## Lattice parameter a and formation energy of crystals of space group P4mm that contain carbon

Values of lattice parameter a and formation energy are given for 6 crystals of space group P4mm that contain carbon. All were obtained from rev-vdW-DF2 calculations performed with VASP 6.6.1. Such results leave open whether every crystal listed can be synthesized. Several are hypothetical structures.

| crystal | a (Å) | formation energy (eV/atom) |
|---|---|---|
| Al2TlPC | 3.8233 | 0.05 |
| Al2TlAsC | 3.8559 | 0.12 |
| Al2TlSbC | 3.7743 | 0.29 |
| Au2Rh2TeC | 3.6804 | 0.65 |
| Au2Rh2CS | 3.6169 | 0.66 |
| Au2Rh2SeC | 3.6465 | 0.66 |

The formation energy tends to fall as the lattice parameter a rises across the table. Al2TlAsC and Al2TlPC are one exception. Al2TlAsC has the larger lattice parameter a of the two, 3.8559 Å compared with 3.8233 Å, while its formation energy, 0.12 eV/atom, is higher than that of Al2TlPC, 0.05 eV/atom.

In the series Al2TlPC 3.8233 Å, Al2TlAsC 3.8559 Å, Al2TlSbC 3.7743 Å, in which one element is replaced by the next member of its group, the lattice parameter a does not change monotonically. Averaged over the 3 crystals that contain gold, the lattice parameter a is 3.6479 Å. Over the other crystals it is 3.8178 Å. Al2TlAsC has the largest lattice parameter a in the table, 3.8559 Å. The smallest value, 3.6169 Å, belongs to Au2Rh2CS.